### Crystals that contain gold: densities

Below, the table shows the densities of 11 crystals that contain gold, as we calculate them with optB88-vdW in SIESTA. The column for mean atomic mass needs no calculation, since the formula alone determines it.

```
crystal                mean atomic mass (u)  density (g/cm³)
LuAuSn (half-Heusler)                163.55           11.043
Na2AuAs (Cmcm)                        79.47            5.791
Na5Au3O4 (I4/mmm)                     64.15            6.745
Cs2InAuBr6 (P4/mmm)                  105.70            5.177
CoCuAu (P3m1)                        106.48           12.523
Zr3Au4Pb2 (P-62m)                    163.99           12.963
LaAuO2 (Pnnm)                         91.97            8.878
AuO2F6 (P-1)                          38.11            5.047
Tl3Au (Pm-3n)                        202.53           12.002
AuPTeI (Pmc2_1)                      120.61            7.075
AuBiH4 (Cmmm)                         68.33            8.525
```

The density ranges from 5.047 g/cm³ for AuO2F6 up to 12.963 g/cm³ for Zr3Au4Pb2. Crystals with a higher mean atomic mass tend to have a higher density as well. The trend breaks for Cs2InAuBr6 and AuBiH4. Although the mean atomic mass of Cs2InAuBr6 is higher (105.70 u, compared with 68.33 u for AuBiH4), the density of Cs2InAuBr6 is lower (5.177 g/cm³, compared with 8.525 g/cm³). The volume per atom explains the result. It is 33.905 Å³ for Cs2InAuBr6 and 13.310 Å³ for AuBiH4. Density is mean atomic mass divided by this volume, so the roomier structure of Cs2InAuBr6 makes it the less dense crystal despite its heavier atoms. The mean atomic mass is almost the same for Cs2InAuBr6 (105.70 u) and CoCuAu (106.48 u). Their densities, 5.177 g/cm³ and 12.523 g/cm³, are clearly different.